Crystals of space group Cm: densities of states near the Fermi level

The table below gives the densities of states near the Fermi level of 10 crystals of space group Cm, calculated with r2SCAN+rVV10 in VASP. Each structure had first been relaxed with PBE+D3(BJ). The column of mean atomic mass follows directly from each formula rather than from the calculations.

| crystal | DOS within 0.2 eV of the Fermi level (states/eV per atom) | mean atomic mass (u) |
|---|---|---|
| TaMo2SeS5 | 0.29 | 68 |
| ReMoS4 | 0.42 | 68 |
| NbSnSe2S2 | 0.39 | 72 |
| SrZrC2I2 | 0.35 | 76 |
| NbMoSe4 | 0.52 | 84 |
| InBBiN | 0.32 | 87 |
| TaMoSe4 | 0.49 | 99 |
| ReMoSe4 | 0.40 | 100 |
| HgPBr | 0.09 | 104 |
| ReMoTe4 | 0.40 | 132 |

The values of density of states near the Fermi level span the interval between HgPBr, with 0.09 states/eV per atom, and NbMoSe4, with 0.52 states/eV per atom. Within this set of crystals, the mean atomic mass cannot be read off from the density of states near the Fermi level.